This page gives calculated density, elastic constant C12 and Debye temperature for 8 crystals that contain cadmium. The calculations were done in MACE at the MACE-MPA-0 level.

| crystal | structure | density (g/cm³) | C12 (GPa) | elastic Debye temperature (K) |
|---|---|---|---|---|
| Ca2Zn2CdO5 | R3m | 4.30 | 72 | 282.84 |
| CdSnS2 | P4/mmm | 5.36 | 51 | 236.04 |
| CdSnO3 | R32 | 6.93 | 133 | 368.10 |
| SrCd2As2 | P-3m1 | 5.80 | 36 | 232.97 |
| CdZnS2 | R3m | 4.34 | 40 | 260.52 |
| ZrCdO3 | R3c | 6.18 | 142 | 434.17 |
| Be3CdO4 | I-42m | 4.67 | 132 | 649.93 |
| In2CdGeAs4 | I-42m | 5.28 | 46 | 214.50 |

In terms of elastic constant C12, SrCd2As2 sits at the low end with 36 GPa and ZrCdO3 at the high end with 142 GPa. There is a rough trend that the Debye temperature is higher where the elastic constant C12 is higher. CdSnS2 and CdZnS2 go the other way. Although the elastic constant C12 of CdSnS2 (51 GPa) is higher than that of CdZnS2 (40 GPa), the Debye temperature of CdSnS2 (236.04 K) is lower than that of CdZnS2 (260.52 K). If we split the table, the 4 crystals that contain oxygen average 120 GPa in elastic constant C12, and the remaining ones 43 GPa. Compare CdSnO3 and Be3CdO4. Their elastic constants C12 are close, 133 GPa and 132 GPa, while their Debye temperatures are clearly apart, 368.10 K and 649.93 K.